For 10 crystals that contain arsenic, I calculated density and mean nearest-neighbour distance with TPSS in VASP, and the table collects them. The column for mean atomic mass doesn't depend on the calculations at all, only on the formula.

| crystal | structure | density (g/cm³) | mean atomic mass (u) | mean nearest-neighbour distance (Å) |
|---|---|---|---|---|
| BaAs2 | P6/mmm | 5.57 | 95.72 | 2.960 |
| Ga2SbAs | P-4m2 | 5.30 | 84.03 | 2.548 |
| Ta2Nb4AsP5 | Cm | 8.28 | 80.28 | 2.539 |
| In2AsN | P-4m2 | 6.07 | 79.64 | 2.348 |
| CaRu2As2 | I4/mmm | 7.16 | 78.41 | 2.591 |
| Y4AsPSe3 | P-6m2 | 4.67 | 77.60 | 2.823 |
| Al2InAs3 | I-4m2 | 4.35 | 65.59 | 2.507 |
| Al2InBAs4 | P3m1 | 4.46 | 59.91 | 2.364 |
| Al2InAsN2 | P3m1 | 4.68 | 45.29 | 2.071 |
| AlB3As4 | P-43m | 4.59 | 44.89 | 2.173 |

By and large, the mean nearest-neighbour distance is larger for crystals whose mean atomic mass is higher. Compare Ta2Nb4AsP5 with Y4AsPSe3: Ta2Nb4AsP5 has the higher mean atomic mass, 80.28 u against 77.60 u, while its mean nearest-neighbour distance of 2.539 Å is smaller than the 2.823 Å of Y4AsPSe3. BaAs2 has the largest mean nearest-neighbour distance here (2.960 Å), and Al2InAsN2 the smallest (2.071 Å).